### Formation energy and minimum direct gap of crystals of space group I4_1/a

This table holds calculated formation energy and minimum direct gap for 11 crystals of space group I4_1/a. The method is HSE06, the program VASP. Unlike the other columns, the mean atomic mass comes from the formula alone.

| crystal | mean atomic mass (u) | formation energy (eV/atom) | minimum direct gap (eV) |
|---|---|---|---|
| ScNbO4 | 33.6 | -3.24 | 5.326 |
| YVO4 | 34.0 | -3.16 | 4.529 |
| ZrGeO4 | 38.0 | -2.72 | 5.994 |
| YNbO4 | 41.0 | -3.37 | 5.745 |
| CaWO4 | 48.0 | -2.67 | 5.820 |
| BaMoO4 | 49.5 | -2.62 | 5.742 |
| LuNbO4 | 55.3 | -3.31 | 5.576 |
| RbReO4 | 55.9 | -1.78 | 5.896 |
| CaWS4 | 58.7 | -0.91 | 1.813 |
| NbBiO4 | 61.0 | -2.18 | 4.369 |
| CdWS4 | 70.7 | -0.41 | 1.968 |

Crystals with a higher formation energy mostly have a higher mean atomic mass as well. ZrGeO4 and LuNbO4 run against this: ZrGeO4 has the higher formation energy (-2.72 eV/atom against -3.31 eV/atom), yet its mean atomic mass is lower (38.0 u against 55.3 u). The mean formation energy is -1.33 eV/atom among the 3 crystals that contain tungsten and -2.80 eV/atom among the rest.